Computed minimum direct gaps of crystals that contain scandium

We compute the minimum direct gaps of 11 crystals that contain scandium with RPBE, using SIESTA 5.4.2, and collect the results in the table. A relaxation with PBE precedes these calculations and fixes the structures. We derive the mean atomic mass from the formula, not from the calculations.

<table>
<tr><th>crystal</th><th>structure</th><th>minimum direct gap (eV)</th><th>mean atomic mass (u)</th></tr>
<tr><td>ScAgSe2</td><td>I4_1/amd</td><td>1.1</td><td>77.7</td></tr>
<tr><td>Sc3InN4</td><td>P-6m2</td><td>1.3</td><td>38.2</td></tr>
<tr><td>ScInCdO4</td><td>R3m</td><td>1.4</td><td>48.0</td></tr>
<tr><td>ScInN2</td><td>R-3m</td><td>1.5</td><td>46.9</td></tr>
<tr><td>ScIn3O6</td><td>R3</td><td>2.2</td><td>48.5</td></tr>
<tr><td>ScNbPb2O6</td><td>Amm2</td><td>2.9</td><td>64.8</td></tr>
<tr><td>ScTaSi2O8</td><td>I-4</td><td>3.5</td><td>34.2</td></tr>
<tr><td>ScTaO4</td><td>P2/c</td><td>4.0</td><td>48.3</td></tr>
<tr><td>Na3ScCl6</td><td>P2_1/c</td><td>4.0</td><td>32.7</td></tr>
<tr><td>ScAl2GaO6</td><td>R3</td><td>4.3</td><td>26.5</td></tr>
<tr><td>Sc3GaO6</td><td>R3</td><td>4.3</td><td>30.1</td></tr>
</table>

The mean minimum direct gap reaches 1.6 eV among the 4 crystals that contain indium and 3.4 eV among the rest. Crystals with a larger minimum direct gap mostly have a lower mean atomic mass. ScNbPb2O6 and Sc3InN4 run against this tendency: ScNbPb2O6 has the larger minimum direct gap of the two (2.9 eV against 1.3 eV), yet its mean atomic mass, 64.8 u, is higher than that of Sc3InN4, 38.2 u.